Calculated density of states near the Fermi level, volume per atom and density are given here for 10 crystals that contain tin. The method is PBEsol, and the program is VASP 6.6.1.

```
crystal,DOS within 0.2 eV of the Fermi level (states/eV per atom),volume per atom (Å³),density (g/cm³)
KSnS2 (R-3m),0.75,24.9,3.7
SrCaSn2Se6 (P4/mmm),0.46,28.6,4.9
GeSn (Imm2),0.09,28.6,5.6
CdSnAs2 (R3m),0.19,28.2,5.6
ZrNbSn2O6 (R3m),0.42,14.0,6.1
MgInAgSn (F-43m),0.37,22.2,6.8
Cd3SnSe4 (P4/mmm),0.17,23.3,6.9
MgCu4Sn (F-43m),0.15,14.1,7.8
LuCuSn (P6_3mc),0.15,19.8,10.0
Ni3Ag3Sn2 (P-4m2),0.50,15.1,10.1
```

The table shows a tendency. As the volume per atom grows, the density mostly falls. Compare LuCuSn with ZrNbSn2O6. The volume per atom of LuCuSn is larger: 19.8 Å³ against 14.0 Å³. The density of LuCuSn is higher: 10.0 g/cm³ against 6.1 g/cm³. The atoms of LuCuSn weigh 119 u on average. Those of ZrNbSn2O6 weigh 52 u. This is why LuCuSn is denser, even with more room per atom. Density is the mean atomic mass divided by the volume per atom.